### Films with (10-10) faces: work function and surface energy

What follows is a table of work function and surface energy for 11 films with (10-10) faces, computed with PBE in Quantum ESPRESSO 7.5.

```
crystal            crystal structure    film  work function (eV)  surface energy (J/m²)
CuAuSb2(10-10)                 P-3m1   7.5 Å               4.243                    0.3
BaCu(10-10)                 P6_3/mmc   3.9 Å               2.618                    0.6
NaNbS2(10-10)               P6_3/mmc  11.8 Å               4.102                    1.2
GaInN2(10-10)                   R-3m   3.7 Å               5.242                    1.4
Al5Mo(10-10)                  P6_322  12.8 Å               4.057                    1.9
Ti(10-10)                        hcp  10.2 Å               3.863                    2.1
VN(10-10)                  NiAs type   7.1 Å               4.280                    2.1
Co(10-10)                        hcp   8.6 Å               4.729                    2.3
Zr3VRu3Si2(10-10)              P-62m   5.7 Å               3.630                    2.5
TiWC2(10-10)                    R-3m   3.5 Å               3.933                    2.7
Ta2NbN3(10-10)                 P-62m  13.3 Å               4.455                    3.1
```

If you sort the crystals by work function, the surface energy jumps around without any clear trend.